### Crystals that contain selenium, with minimum direct gaps

We calculated the minimum direct gaps of 11 crystals that contain selenium with GLLB-SC, using GPAW. The table collects the results. The crystal structures were relaxed beforehand with PBE, a different method from the one used here. The mean atomic mass is not a calculated result. It follows from the formula.

```
crystal      structure  minimum direct gap (eV)  mean atomic mass (u)
CaSeO3            Pnma                      6.8                  33.4
Zn8SeS7             Pm                      3.1                  51.7
Zn3SeS2           C222                      1.9                  56.5
Mg5Cd5Se8S2         Cm                      2.5                  69.0
LiIn2CuSe4         I-4                      1.4                  77.0
Zn3CdSe4          Pmm2                      1.8                  78.1
Zn2Cd2TeSe3       Pmm2                      1.0                  90.0
Cd8Te3Se4S        P3m1                      0.5                 101.9
AgBiSe2           R-3m                      1.4                 118.7
SnPbTeSe           R3m                      0.7                 133.1
SnPb2Te2Se        Imm2                      1.3                 144.5
```

The minimum direct gap ranges from 0.5 eV for Cd8Te3Se4S up to 6.8 eV for CaSeO3. Crystals with a higher mean atomic mass mostly have a smaller minimum direct gap. Cd8Te3Se4S and SnPb2Te2Se are one counterexample. The mean atomic mass of SnPb2Te2Se (144.5 u) is higher than that of Cd8Te3Se4S (101.9 u), but the minimum direct gap of SnPb2Te2Se (1.3 eV) is larger than that of Cd8Te3Se4S (0.5 eV). AgBiSe2 against Zn2Cd2TeSe3 is another exception. AgBiSe2 has the higher mean atomic mass, 118.7 u against 90.0 u, yet its minimum direct gap is larger: 1.4 eV against 1.0 eV. Split the table: 4 crystals contain tellurium. Their mean minimum direct gap is 0.9 eV, against 2.7 eV for the rest.

These results say nothing about whether every crystal here can actually be made. Some exist only on paper.